Here are calculated values for 7 films that contain indium, covering ionisation energy and electron affinity, obtained with PBE using GPAW. Before these calculations, all structures had been relaxed with PBEsol.

```
crystal           crystal structure    film  ionisation energy (eV)  electron affinity (eV)
InSb(10-10)                wurtzite   4.0 Å                     4.7                    3.43
GaInAsP(010)                     Pm  14.2 Å                     4.9                    3.88
InBP2(11-20)                    R3m   3.6 Å                     5.2                    3.98
Al2In3As2P3(010)                 Cm   8.2 Å                     5.2                    3.86
GaInAs2(100)                 Pmn2_1   8.3 Å                     4.9                    3.70
AlGaIn2P4(010)                   Cm  10.0 Å                     5.3                    3.83
In2O3(0001)                    R-3c   4.8 Å                     5.7                    4.41
```

The ionisation energy is highest for In2O3(0001), at 5.7 eV, and lowest for InSb(10-10), at 4.7 eV. Crystals with a larger electron affinity tend to have a higher ionisation energy as well, though the trend is not strict. The trend breaks for GaInAsP(010) relative to AlGaIn2P4(010), where a larger electron affinity (3.88 eV rather than 3.83 eV) comes with an ionisation energy that is lower, namely 4.9 eV rather than 5.3 eV.